# Crystals that contain boron: computed density, volume per atom and formation energy

For 17 crystals that contain boron, the density, volume per atom and formation energy were calculated with r2SCAN+D3(BJ) using VASP, and the results are collected in the following table.

| crystal | structure | density (g/cm³) | volume per atom (Å³) | formation energy (eV/atom) |
|---|---|---|---|---|
| ScB6N7 | Fmm2 | 2.663 | 9.26 | -1.210 |
| InB6N7 | Fmm2 | 3.372 | 9.77 | -0.977 |
| AlB3N4 | C2/m | 2.448 | 9.79 | -1.064 |
| B6AsN5 | Amm2 | 2.866 | 10.13 | -0.719 |
| ScB5N6 | P-6m2 | 2.482 | 10.21 | -0.175 |
| B6PN5 | P-6m2 | 2.246 | 10.22 | -0.630 |
| ScB3N4 | Imm2 | 2.631 | 10.53 | -0.577 |
| InB7N8 | P-6m2 | 2.941 | 10.68 | 0.042 |
| GaB2N3 | R32 | 3.438 | 10.74 | -0.613 |
| Al3B5N8 | Amm2 | 2.360 | 10.87 | -1.047 |
| AlGa2BN4 | Pmm2 | 4.039 | 11.99 | -0.442 |
| B4SbN3 | P-6m2 | 3.349 | 12.83 | 1.179 |
| InB3P2N2 | P2_1/m | 3.557 | 13.84 | -0.070 |
| AlB4Sb2N3 | Cm | 3.948 | 14.97 | 0.017 |
| GaB3As2N2 | Imm2 | 3.748 | 15.51 | 0.093 |
| GaBSbN | P-6m2 | 4.745 | 18.92 | 0.597 |
| AlGa2BP4 | Pmm2 | 2.907 | 21.50 | 0.113 |

In most cases, a crystal with a larger volume per atom also has a higher formation energy. Compared with ScB5N6, Al3B5N8 has the larger volume per atom (10.87 Å³ against 10.21 Å³). Even so, its formation energy is lower: -1.047 eV/atom against -0.175 eV/atom.